Computed values for crystals that contain germanium: volume per atom, formation energy and minimum direct gap

The following table gives calculated values for 7 crystals that contain germanium: the volume per atom, formation energy and minimum direct gap, obtained with AM05 in SIESTA. Note on the mass column: these values follow from the formulas and are not calculated results.

| crystal | structure | mean atomic mass (u) | volume per atom (Å³) | formation energy (eV/atom) | minimum direct gap (eV) |
|---|---|---|---|---|---|
| SiGe | Cm | 50 | 21.741 | 0.02 | 0.8 |
| SiGe3 | P-4m2 | 61 | 22.639 | 0.01 | 0.6 |
| Hf3SiGe2N8 | Pm | 59 | 14.171 | -1.01 | 2.0 |
| Tl2GeSnCl6 | Pm | 81 | 29.364 | -1.09 | 2.6 |
| Ge2SnO6 | C222 | 40 | 18.332 | -1.34 | 2.3 |
| GeSnO4 | Pnc2 | 43 | 10.807 | -1.54 | 1.0 |
| TiGe2O6 | C222 | 32 | 17.732 | -2.01 | 3.9 |

As a tendency, a higher formation energy goes with a smaller minimum direct gap. A few crystals may depart from it. Not every pair follows the tendency. Tl2GeSnCl6 has the higher formation energy (-1.09 eV/atom, compared with -1.54 eV/atom for GeSnO4), yet its minimum direct gap is larger (2.6 eV, compared with 1.0 eV). Averaged over the 3 crystals that contain silicon, the formation energy comes to -0.33 eV/atom, compared with -1.50 eV/atom for the rest.